### Computed density of states near the Fermi level and mean nearest-neighbour distance across sheets that contain hafnium

The density of states near the Fermi level and mean nearest-neighbour distance of 11 sheets that contain hafnium follow, all computed in VASP with PBE+D3(BJ).

```
crystal	form	DOS within 0.2 eV of the Fermi level (states/eV per atom)	mean nearest-neighbour distance (Å)
HfPbPN	3 layers	0.40	2.44
HfTaTe2S2	2 layers	0.50	2.60
HfSnSe2S2	2 layers	0.17	2.61
Hf2P3I3	single layer	0.24	2.62
Hf2TeSe2S	single layer	0.20	2.63
Hf3Te3Se2S	2 layers	0.22	2.69
ZrHf2Te3Se3	2 layers	0.19	2.73
HfTeSe	4 layers	0.21	2.73
HfSbCl	2 layers	0.55	2.74
HfTe2	2 layers	0.27	2.87
HfTe3	3 layers	0.32	2.89
```

No clear trend links density of states near the Fermi level to mean nearest-neighbour distance in this table.